# Crystals of space group P3m1: calculated volume per atom and density

The volume per atom and density given here for 18 crystals of space group P3m1 were obtained by calculation, with PBE as the method and VASP as the code. While the other values are calculated, the mean atomic mass is simply obtained from the chemical formula.

<table>
<tr><th>crystal</th><th>mean atomic mass (u)</th><th>volume per atom (Å³)</th><th>density (g/cm³)</th></tr>
<tr><td>Cd2Se3</td><td>92.3</td><td>32.7</td><td>4.70</td></tr>
<tr><td>CdHg2Se3</td><td>125.1</td><td>30.5</td><td>6.80</td></tr>
<tr><td>Si4Ge</td><td>37.0</td><td>28.6</td><td>2.15</td></tr>
<tr><td>HfTeSe5</td><td>100.1</td><td>28.5</td><td>5.83</td></tr>
<tr><td>Ga3Sb2P</td><td>80.6</td><td>26.9</td><td>4.97</td></tr>
<tr><td>Zn3S5</td><td>44.6</td><td>22.4</td><td>3.31</td></tr>
<tr><td>PdPtSe2</td><td>114.9</td><td>22.4</td><td>8.53</td></tr>
<tr><td>ScBSbP3</td><td>45.1</td><td>21.9</td><td>3.41</td></tr>
<tr><td>Ga3P</td><td>60.0</td><td>20.8</td><td>4.79</td></tr>
<tr><td>HfSiF</td><td>75.2</td><td>20.4</td><td>6.13</td></tr>
<tr><td>Cd3SO2</td><td>66.9</td><td>19.8</td><td>5.62</td></tr>
<tr><td>BeSe2</td><td>55.7</td><td>19.6</td><td>4.73</td></tr>
<tr><td>Zn3O</td><td>53.0</td><td>14.4</td><td>6.12</td></tr>
<tr><td>LiBeAl</td><td>14.3</td><td>13.6</td><td>1.75</td></tr>
<tr><td>ZrAl2N3</td><td>31.2</td><td>12.3</td><td>4.21</td></tr>
<tr><td>LuAl3N4</td><td>39.0</td><td>11.7</td><td>5.55</td></tr>
<tr><td>Al5GaN6</td><td>24.1</td><td>10.8</td><td>3.69</td></tr>
<tr><td>SiC5</td><td>14.7</td><td>7.3</td><td>3.35</td></tr>
</table>

Looking at the volume per atom column, Cd2Se3 stands at the top with 32.7 Å³, whereas SiC5, at 7.3 Å³, has the smallest volume per atom of the table. In general, a larger volume per atom goes along with a higher mean atomic mass in these crystals, with some exceptions.

A counterexample appears with Si4Ge and HfSiF: with 28.6 Å³ against 20.4 Å³, Si4Ge has the larger volume per atom, and still its mean atomic mass is lower, at 37.0 u compared with 75.2 u. A mean volume per atom of 12.1 Å³ is found for the 4 crystals that contain aluminium, and one of 22.6 Å³ for the remaining crystals.